**Band gaps of crystals that contain tin**

The table holds band gaps for 11 crystals that contain tin. The values come from PBE calculations run in Quantum ESPRESSO. All calculations use structures relaxed earlier with PBEsol. No calculation lies behind the mean atomic mass. The formula fixes it.

| crystal | mean atomic mass (u) | band gap (eV) |
|---|---|---|
| Ag2AuSn (Pmm2) | 132.9 | 0.00 |
| Nb3Sn (Pm-3n) | 99.4 | 0.00 |
| SiSn (Cm) | 73.4 | 0.00 |
| SiSn (P-3m1) | 73.4 | 0.00 |
| K2Sn2O3 (I2_13) | 51.9 | 1.14 |
| Si4GeSn (Imm2) | 50.6 | 0.30 |
| Mg3Sn (P6_3/mmc) | 47.9 | 0.00 |
| ZnSnO3 (R3c) | 46.4 | 1.31 |
| ZrSnO4 (I-4m2) | 45.7 | 3.27 |
| HfSi2SnO8 (Pm) | 40.1 | 2.46 |
| HfSi2SnO8 (Imm2) | 40.1 | 2.92 |

The mean band gap is 2.22 eV among the 5 crystals that contain oxygen and 0.05 eV among the rest. On the whole, as band gap rises, mean atomic mass falls, with some departures. Compare K2Sn2O3 with Mg3Sn: band gap 1.14 eV against 0.00 eV, mean atomic mass 51.9 u against 47.9 u. The band gap of K2Sn2O3 is larger, yet its mean atomic mass is higher.